Numerical experiment: volume per atom, minimum optical phonon frequency and formation energy of crystals that contain platinum

SevenNet-0 calculations in SevenNet supplied the volume per atom, minimum optical phonon frequency and formation energy of the 9 crystals that contain platinum in the following table. The mean atomic mass is fixed by the composition and is not an outcome of the calculations.

```
crystal              volume per atom (Å³)  min. optical phonon at Γ (cm⁻¹)  formation energy (eV/atom)  mean atomic mass (u)
LuPtBi (P4_2/mmc)                   25.20                               57                      -0.831                   193
NiPtGe (Pm)                         14.29                               42                      -0.365                   109
ScAu7Pt (Imm2)                      17.91                               45                      -0.334                   180
Pt8Si7Ge (Pm)                       15.69                              -28                      -0.656                   114
CoCuAuPt (Pmm2)                     14.39                               52                       0.033                   129
Al4Ni2PtRu (R-3m)                   13.10                               72                      -0.819                    65
La2PdPtBi2 (R3m)                    28.28                               47                      -1.019                   166
Co3Pt2Si3Ge2 (P3m1)                 15.29                               37                      -0.077                    80
Cu2AgPt (C2/m)                      14.54                               81                      -0.017                   108
```

The highest minimum optical phonon frequency belongs to Cu2AgPt (81 cm⁻¹) and the lowest to Pt8Si7Ge (-28 cm⁻¹). Whether the minimum optical phonon frequency is high or low tells little about the volume per atom of these crystals. Any negative phonon frequency in the table is to be read as an imaginary frequency. It indicates that the structure is unstable in this form. The calculations cannot tell whether each of these crystals can be made, and a number of them are purely hypothetical.